**Computed band gap and mean nearest-neighbour distance of selected crystals that contain iodine**

For 14 crystals that contain iodine, the band gap and mean nearest-neighbour distance were calculated with revTPSS using VASP 6.6.1. The results are given in the table. Whether each of these crystals can be made is not determined by these calculations, and some are known only on paper.

```
crystal            band gap (eV)  mean nearest-neighbour distance (Å)
Cs2SnI6 (Fm-3m)             0.42                                 3.17
BaSrIN (R3m)                1.54                                 2.92
Ti2PI (P-6m2)               0.00                                 2.58
TlI (Cmcm)                  2.11                                 3.37
CsCdI2Cl (Pmmm)             1.89                                 3.06
Cs2HfI6 (Fm-3m)             2.27                                 3.14
CsPbI2Cl (Pmmm)             2.52                                 3.26
NaI (rock salt)             3.98                                 3.24
RbPbI2Br (Pmmm)             2.34                                 3.30
CuI (zinc blende)           1.37                                 2.59
CsRbPtI6 (F-43m)            0.68                                 2.99
CsSnI2Cl (Pmmm)             1.75                                 3.21
CsGeI2Cl (Pmmm)             1.87                                 3.06
Ti4P2IBr (P-6m2)            0.00                                 2.55
```

In the series CsGeI2Cl 1.87 eV, CsSnI2Cl 1.75 eV, CsPbI2Cl 2.52 eV, one element is replaced by the next member down its group, and the band gap does not change monotonically. In general, the band gap is larger where the mean nearest-neighbour distance is larger. An exception is Cs2SnI6: its mean nearest-neighbour distance is larger than that of BaSrIN (3.17 Å against 2.92 Å), yet its band gap is smaller (0.42 eV against 1.54 eV). With mean nearest-neighbour distance values of 3.17 Å and 3.14 Å, Cs2SnI6 and Cs2HfI6 are nearly identical in this respect, yet their band gap values, 0.42 eV and 2.27 eV, differ clearly.